## Maximum gap near the Fermi level and substitution energy in a set of tellurium-doped crystals

We calculated the maximum gap near the Fermi level and substitution energy of 8 tellurium-doped crystals with PBE, using VASP 6.6.1, and the results are collected in the table.

| crystal | crystal structure | defect | max. gap near the Fermi level (eV) | substitution energy (eV) |
|---|---|---|---|---|
| GaS | – | Te-doped, sheet, cell of 36 atoms | 2.21 | 0.8 |
| In2SeS | – | Te-doped, sheet, cell of 36 atoms | 1.52 | 0.5 |
| Al2AsP | R3m | Te-doped, cell of 28 atoms | 1.40 | 1.2 |
| Al5SbAs4 | I-4 | Te-doped, cell of 40 atoms | 1.35 | 0.5 |
| CdSe | wurtzite | Te-doped, cell of 36 atoms | 0.51 | 0.4 |
| PbS | rock salt | Te-doped, cell of 32 atoms | 0.42 | 0.7 |
| Al2Ga3As5 | R3m | Te-doped, cell of 30 atoms | 0.40 | 0.9 |
| AlGaCu2Se4 | I-4 | Te-doped, cell of 32 atoms | 0.40 | 0.6 |

Knowing the substitution energy of a crystal in this table tells us little about its maximum gap near the Fermi level.

The defects are neutral, and their energies refer to atoms exchanged with the pure elements.